Computed maximum atomic spin moment and maximum gap near the Fermi level for point defects in crystals that contain oxygen

This table contains maximum atomic spin moment and maximum gap near the Fermi level of 10 point defects in crystals that contain oxygen, computed at the SCAN+rVV10 level with VASP. Structural relaxation had been carried out separately, with r2SCAN, prior to these calculations.

```
crystal,crystal structure,defect,max. spin moment of an atom (μB),max. gap near the Fermi level (eV)
CaSnO3,R-3,25% Ga,0.16,3.722
GeO2,rutile,"Nb-doped, cell of 24 atoms",0.75,1.931
CrIn2TeO8,Cmmm,"Br-doped, cell of 24 atoms",2.69,0.805
CaCdC2O6,R-3,"Ag-doped, cell of 40 atoms",0.42,3.357
Ba2LaNbO6,I4/m,"Ba-on-La antisite, cell of 40 atoms",0.14,3.591
LaNbO4,I4_1/a,"Re-doped, cell of 48 atoms",1.43,2.283
Ga2O3,C2/m,"Be-doped, cell of 40 atoms",0.64,2.373
Ba2LaTaO6,R-3,"Ti-doped, cell of 40 atoms",0.12,3.711
CaTaAlO5,C2/c,"Hg-doped, cell of 32 atoms",0.27,2.938
ZrO2,P4_2/nmc,12.5% Ag,0.30,3.167
```

Crystals with a larger maximum atomic spin moment mostly have a smaller maximum gap near the Fermi level. One exception is given by Ag-doped CaCdC2O6 and Hg-doped CaTaAlO5, with values of maximum atomic spin moment of 0.42 μB and 0.27 μB and values of maximum gap near the Fermi level of 3.357 eV and 2.938 eV. Here the crystal with the larger maximum atomic spin moment, Ag-doped CaCdC2O6, has the larger maximum gap near the Fermi level. The maximum atomic spin moment is largest for Br-doped CrIn2TeO8 and smallest for Ti-doped Ba2LaTaO6, with values of 2.69 μB and 0.12 μB respectively.